**A comparison of formation energies across crystals of space group Imma**

Calculations with PBE in SIESTA 5.4.2 provide the formation energies of 9 crystals of space group Imma, which are set out in the table below. The mean atomic mass requires no calculation, since it is fixed by the chemical formula alone.

```
crystal,mean atomic mass (u),formation energy (eV/atom)
PdPbO2,86.4,-0.8015
TaAl4W,78.8,-0.0861
HfNbC2,73.9,-0.8499
ZrVMn,65.7,-0.1830
Nb2CN,53.0,-0.9418
ScInN2,46.9,-0.9399
InGaZnO4,44.8,-1.6301
TiNbN2,42.2,-1.5784
ZnAlGaO4,32.3,-2.2163
```

- The formation energy and the mean atomic mass broadly move together in this set, so that crystals with a higher formation energy mostly show a higher mean atomic mass as well.
- TaAl4W runs against this tendency: its formation energy of −0.0861 eV/atom is higher than that of PdPbO2 (−0.8015 eV/atom), yet its mean atomic mass, 78.8 u, is lower than the 86.4 u found for PdPbO2.
- For the 3 crystals that contain oxygen, the formation energy averages −1.5493 eV/atom, whereas for the remaining crystals it averages −0.7632 eV/atom.
- Of all the crystals listed, TaAl4W shows the highest formation energy (−0.0861 eV/atom), while the lowest formation energy belongs to ZnAlGaO4 (−2.2163 eV/atom).